Calculated density of states near the Fermi level and work function for films that contain copper

Here you will find 8 films that contain copper, each with its density of states near the Fermi level and work function as calculated in the unnamed plane-wave code at the r2SCAN level. The crystal structures were relaxed with PBE before these calculations.

| crystal | crystal structure | film | DOS within 0.2 eV of the Fermi level (states/eV per atom) | work function (eV) |
|---|---|---|---|---|
| ZnCuS2(11-20) | P3m1 | 3.8 Å | 0.355 | 5.9 |
| CuO(101) | P4_2/mmc | 5.1 Å | 0.620 | 5.7 |
| Ca3Cu2Cl2O4(101) | I4/mmm | 7.6 Å | 0.367 | 5.4 |
| Cu3SbSe4(100) | I-42m | 11.5 Å | 0.483 | 5.1 |
| AlCu3(110) | Fm-3m | 6.2 Å | 0.309 | 4.7 |
| CuAuSn2(010) | Imm2 | 10.7 Å | 0.494 | 4.6 |
| NaCu4Sb2(11-20) | R-3m | 8.6 Å | 0.406 | 4.3 |
| In4CuAg(100) | I422 | 6.9 Å | 0.418 | 4.1 |

Looking at the density of states near the Fermi level, AlCu3(110) is at the low end of the table with 0.309 states/eV per atom and CuO(101) at the high end with 0.620 states/eV per atom. Sorting the crystals by work function does not bring any clear order into the density of states near the Fermi level.